Table of band gaps for crystals with the fluorite structure

We calculated the band gaps of 11 crystals with the fluorite structure with r2SCAN, using GPAW 26.7.0. The table collects the results. The geometries come from an earlier relaxation with PBE, not from the method used for the values. Mean atomic mass comes straight from the formula, not from the calculations.

| crystal | band gap (eV) | mean atomic mass (u) |
|---|---|---|
| TiSi2 | 0.000 | 35 |
| TiO2 | 1.503 | 27 |
| CoSi2 | 0.000 | 38 |
| HfO2 | 4.270 | 70 |
| NiSi2 | 0.000 | 38 |
| AgSn2 | 0.000 | 115 |
| MgF2 | 7.087 | 21 |
| SrH2 | 1.267 | 30 |
| ZrO2 | 3.841 | 41 |
| MnO2 | 0.000 | 29 |
| CeO2 | 2.144 | 57 |

Swapping one element for the next one down its group raises the band gap each time: TiO2 1.503 eV, ZrO2 3.841 eV, HfO2 4.270 eV. No clear link between the mean atomic mass and the band gap shows up in these rows. The 3 crystals that contain silicon have a mean band gap of 0.000 eV. The others average 2.514 eV.